Calculations with LDA in VASP yield the band gap and effective hole mass of the 8 crystals that contain boron in the table. All structures used here had previously been relaxed with PBEsol. The column of mean atomic mass is derived from the formula rather than calculated.

```
crystal      structure  mean atomic mass (u)  band gap (eV)  hole mass (mₑ)
Zn3GaBN4            Cc                 36.97          0.782            0.96
In5BP6              Cm                 64.23          0.512            0.17
GaCu2BSe4          I-4                 65.44          0.905            0.33
RbBe2BO3F2         R32                 22.26          5.802            2.49
Al5BP6              Cm                 27.63          1.106            0.35
Zn6AlGa2BN8         P1                 37.87          0.884            1.07
ScBN2            P-4m2                 20.95          0.476            1.29
AlIn2B3N6         P31m                 31.09          2.021            0.69
```

Where the effective hole mass is larger, the mean atomic mass is mostly lower. A counterexample is Zn6AlGa2BN8, whose effective hole mass of 1.07 mₑ is larger than the 0.35 mₑ of Al5BP6, while its mean atomic mass, 37.87 u, is higher than the 27.63 u found for Al5BP6. In the table, the largest effective hole mass belongs to RbBe2BO3F2 (2.49 mₑ) and the smallest effective hole mass to In5BP6 (0.17 mₑ).